We calculated the defect formation energy, density of states near the Fermi level and maximum shift of a host atom of 11 point defects in crystals that contain silicon. The method was PBE, and the program was the unnamed code.

| crystal | crystal structure | defect | defect formation energy (eV) | DOS within 0.4 eV of the Fermi level (states/eV per atom) | max. shift of a host atom (Å) |
|---|---|---|---|---|---|
| V5Si3 | P6_3/mcm | C interstitial, cell of 33 atoms | -2.6 | 0.81 | 0.06 |
| ZrTiSi2Ge2 | F222 | Zr-on-Ti antisite, cell of 36 atoms | -0.3 | 0.36 | 0.06 |
| SiGe5Sn2 | R3m | Ge-on-Sn antisite (next to 4 Ge), cell of 32 atoms | -0.1 | 0.09 | 0.13 |
| Co3NiSi8 | I4/mmm | Ni interstitial, cell of 25 atoms | 0.1 | 0.24 | 0.13 |
| TaSi4C5 | P3m1 | C vacancy (site 1 of 5), cell of 39 atoms | 0.7 | 0.18 | 0.19 |
| Si4Ge3Sn | P3m1 | Si vacancy (next to 1 Ge and 3 Sn), cell of 31 atoms | 0.9 | 0.17 | 0.28 |
| Pt3IrSi4 | Pm | Si vacancy (site 4 of 4), cell of 31 atoms | 1.7 | 0.25 | 0.17 |
| Si3Ge3Sn2 | Pm | Si interstitial, cell of 33 atoms | 2.2 | 0.13 | 0.77 |
| LuRu2Si2 | I4/mmm | Lu-on-Ru antisite, cell of 25 atoms | 2.7 | 0.52 | 0.25 |
| TiTaSi4 | F222 | Ta vacancy, cell of 35 atoms | 3.4 | 0.34 | 0.20 |
| NiSi | Pnma | Si-on-Ni antisite, cell of 32 atoms | 3.8 | 0.35 | 0.15 |

Of all crystals listed, the Si-on-Ni antisite in NiSi has the highest defect formation energy (3.8 eV). The C interstitial in V5Si3 has the lowest defect formation energy (-2.6 eV). Sorting by maximum shift of a host atom roughly sorts the crystals by defect formation energy as well. Where the maximum shift of a host atom is larger, the defect formation energy is usually higher. The trend does not hold for the Si vacancy in Si4Ge3Sn and the Si-on-Ni antisite in NiSi. The Si vacancy in Si4Ge3Sn has a larger maximum shift of a host atom than the Si-on-Ni antisite in NiSi (0.28 Å and 0.15 Å). Its defect formation energy of 0.9 eV is still lower than the 3.8 eV of the Si-on-Ni antisite in NiSi. Each defect is neutral. The energies are computed with the pure elements as the source and sink of exchanged atoms.